This table brings together 9 crystals of space group Cm and reports their formation energy and volume per atom, which we compute with r2SCAN in the unnamed code. The calculations play no part in the mean atomic mass, which the formula already gives.

| crystal | formation energy (eV/atom) | volume per atom (Å³) | mean atomic mass (u) |
|---|---|---|---|
| Mg2ZnCd3O6 | -1.760 | 13.9 | 46 |
| HfNbC | -0.677 | 15.1 | 94 |
| Pd2Pt2SiGe | -0.577 | 16.0 | 117 |
| InCuAg | 0.026 | 16.8 | 95 |
| ZrCu | -0.150 | 17.3 | 77 |
| Cd2Cu4Si2TeSe7 | -0.336 | 23.5 | 76 |
| Si5GePb2 | 0.277 | 24.7 | 78 |
| ZrSiGe4Sn2 | 0.076 | 25.2 | 81 |
| AlGa6In5Sb9As3 | -0.269 | 29.8 | 98 |

Crystals with a larger volume per atom tend to have a higher formation energy as well. Cd2Cu4Si2TeSe7 and InCuAg run against this trend: Cd2Cu4Si2TeSe7 has the larger volume per atom (23.5 Å³ against 16.8 Å³), yet its formation energy is lower, -0.336 eV/atom against 0.026 eV/atom. The formation energy ranges from -1.760 eV/atom for Mg2ZnCd3O6 to 0.277 eV/atom for Si5GePb2.